With PBEsol in VASP 6.6.1, we calculate the density, volume per atom and formation energy of 12 crystals that contain nickel and list them below. We obtain the mean atomic mass from the formula alone, not from the calculations.

| crystal | mean atomic mass (u) | density (g/cm³) | volume per atom (Å³) | formation energy (eV/atom) |
|---|---|---|---|---|
| Zr2NiPt (P4/mmm) | 109 | 10.62 | 17.060 | -0.65 |
| Ni4AgPdSn2 (R3m) | 86 | 10.13 | 14.064 | -0.09 |
| TaAl3Co6Ni2 (Pmm2) | 61 | 8.76 | 11.573 | -0.28 |
| NiPdSi (P-62m) | 64 | 8.69 | 12.307 | -0.70 |
| MnFe3CoNi (Amm2) | 57 | 8.68 | 10.843 | 0.09 |
| NiGe (CsCl type) | 66 | 8.67 | 12.578 | -0.13 |
| CeNiSn (P6_3/mmc) | 106 | 8.34 | 21.086 | -0.53 |
| HfCo2NiSi4 (Pm) | 58 | 7.61 | 12.755 | -0.51 |
| TiNi (CsCl type) | 53 | 6.75 | 13.103 | -0.36 |
| Ti5Ni2PdSi8 (Pm) | 43 | 5.15 | 13.849 | -0.61 |
| ScVNi3N5 (Amm2) | 34 | 4.15 | 13.694 | 0.08 |
| Al9Ni (P-6m2) | 30 | 3.24 | 15.465 | -0.07 |

The density is highest for Zr2NiPt and lowest for Al9Ni: 10.62 g/cm³ against 3.24 g/cm³. Crystals with a higher mean atomic mass mostly have a higher density as well. Compare CeNiSn and TaAl3Co6Ni2. The mean atomic mass of CeNiSn is higher, 106 u against 61 u, but its density is lower: 8.34 g/cm³ against 8.76 g/cm³. The volume per atom explains the result. For CeNiSn it is 21.086 Å³, for TaAl3Co6Ni2 only 11.573 Å³. Since density is the mean atomic mass divided by this volume, CeNiSn ends up less dense even though its atoms weigh more.